## Formation energy, volume per atom and density of crystals that contain potassium

The values of formation energy, volume per atom and density below were calculated, not measured. They cover 9 crystals that contain potassium and were obtained with MACE-MPA-0+D3(BJ) in MACE 0.3.16.

| crystal | structure | formation energy (eV/atom) | volume per atom (Å³) | density (g/cm³) |
|---|---|---|---|---|
| K2TaNbO6 | Fm-3m | -2.773 | 13.00 | 5.72 |
| KScHf2O6 | Amm2 | -3.343 | 13.81 | 6.46 |
| KGaGeO4 | P6_3 | -2.044 | 16.20 | 3.59 |
| KLiTa2O6 | Cmmm | -2.816 | 12.43 | 6.73 |
| K3SbO4 | P2/c | -1.800 | 16.34 | 3.85 |
| KGaSnO4 | P6_3 | -1.870 | 18.36 | 3.77 |
| KGaSiO4 | P6_3 | -2.554 | 15.12 | 3.15 |
| RbK5Cl6 | C2/m | -2.178 | 31.70 | 2.15 |
| KTiCuN2 | P-4m2 | -0.608 | 15.64 | 3.79 |

Where the volume per atom is larger, the density is usually lower. One exception involves K3SbO4 and KGaSiO4. Of the two, K3SbO4 has the larger volume per atom, 16.34 Å³ to 15.12 Å³. Its density, at 3.85 g/cm³, is higher than the 3.15 g/cm³ of KGaSiO4. K3SbO4 is denser than KGaSiO4, although its volume per atom is larger. Its atoms are heavier on average, at 37.88 u against 28.70 u. Density is mean atomic mass over volume per atom, so the heavier atoms account for the difference. The volume per atom ranges from 12.43 Å³ for KLiTa2O6 to 31.70 Å³ for RbK5Cl6.